### Effective hole mass and minimum direct gap in a set of crystals of three elements

Below are the effective hole mass and minimum direct gap of 6 crystals of three elements. They were calculated with PBEsol. The program was FLEUR. The formula of each crystal gives its mean atomic mass. No calculation is involved in that value.

| crystal | hole mass (mₑ) | mean atomic mass (u) | minimum direct gap (eV) |
|---|---|---|---|
| CaPbF4 (R-3m) | 4.58 | 53.9 | 4.855 |
| TiSiC2 (R3m) | 1.35 | 25.0 | 1.356 |
| GeSnO4 (Cmmm) | 1.28 | 42.6 | 0.949 |
| B2SbP (P-4m2) | 0.24 | 43.6 | 0.649 |
| NaZnP (half-Heusler) | 0.15 | 39.8 | 0.619 |
| HgPbSe2 (P3m1) | 0.51 | 141.4 | 0.555 |

Where the minimum direct gap is larger, the effective hole mass is usually larger too. B2SbP and HgPbSe2 form an exception. B2SbP has the larger minimum direct gap of the two, with 0.649 eV against 0.555 eV. Its effective hole mass, however, is smaller, with 0.24 mₑ against 0.51 mₑ.